**Oxygen vacancies in crystals that contain oxygen: defect formation energy and gap between filled and empty levels**

The table below lists the defect formation energy and gap between filled and empty levels of 8 oxygen vacancies in crystals that contain oxygen, calculated with r2SCAN in the unnamed plane-wave code.

| crystal | crystal structure | defect | defect formation energy (eV) | gap between filled and empty levels (eV) |
|---|---|---|---|---|
| Mg5Cd2O7 | C2/m | O vacancy (site 3 of 4), cell of 41 atoms | 5.8 | 2.11 |
| CrPb2O5 | C2/m | O vacancy (site 3 of 4), cell of 31 atoms | 3.1 | 0.39 |
| Si3Sn9O16 | C222 | O vacancy (site 5 of 6), cell of 27 atoms | 3.8 | 0.36 |
| Ga3PO7 | R3m | O vacancy (3-fold site), cell of 32 atoms | 5.0 | 3.35 |
| ScGaO3 | Cm | O vacancy (next to 1 Ga and 2 Sc), cell of 29 atoms | 5.7 | 2.30 |
| SnSiO4 | Pc | O vacancy (site 2 of 4), cell of 23 atoms | 5.2 | 2.75 |
| BaSr2Ti3O9 | P-3m1 | O vacancy (site 1 of 2), cell of 29 atoms | 5.8 | 0.00 |
| LiTaO3 | R3c | O vacancy, cell of 39 atoms | 6.9 | 0.85 |

There is no clear tendency between defect formation energy and gap between filled and empty levels among these crystals.